Calculated Young's modulus, elastic constant C12, elastic constant C11 and mean nearest-neighbour distance across crystals that contain calcium

The values of Young's modulus, elastic constant C12, elastic constant C11 and mean nearest-neighbour distance in the table come from PBEsol calculations in the unnamed code on 12 crystals that contain calcium.

```
crystal	structure	Young's modulus (GPa)	C12 (GPa)	C11 (GPa)	mean nearest-neighbour distance (Å)
CaSnO2	P4mm	31.8	74	75.9	2.1911
CaSn3Se3S	Pm-3m	75.6	15	139.6	2.9437
Ca3ZnO4	P4/mmm	190.4	69	216.9	2.2128
SrCaF4	P4/mmm	95.5	61	125.8	2.3966
Ca3La3Pb2	R-3m	60.0	24	76.3	3.4902
CaSn3S4	Pm-3m	82.0	18	149.1	2.8612
Ca5Br8Cl2	P4/n	42.3	25	63.3	2.8897
Ca3HgO4	P4/mmm	156.1	75	201.5	2.3541
Ba2CaWO6	I4/m	117.3	85	199.2	2.1271
SrCaSb	I4/mmm	61.8	20	62.3	3.3083
SrCaO2	P4/mmm	165.8	65	189.8	2.4801
CaMgSi2Ge2	R3m	91.3	46	123.0	2.6006
```

Where the mean nearest-neighbour distance is larger, the elastic constant C12 is usually lower. Ca3La3Pb2 and CaSn3Se3S run against this tendency: Ca3La3Pb2 has the larger mean nearest-neighbour distance of the two (3.4902 Å against 2.9437 Å), yet its elastic constant C12, 24 GPa, is higher than that of CaSn3Se3S, 15 GPa. Ba2CaWO6 shows the highest elastic constant C12 in the table (85 GPa), while CaSn3Se3S shows the lowest (15 GPa).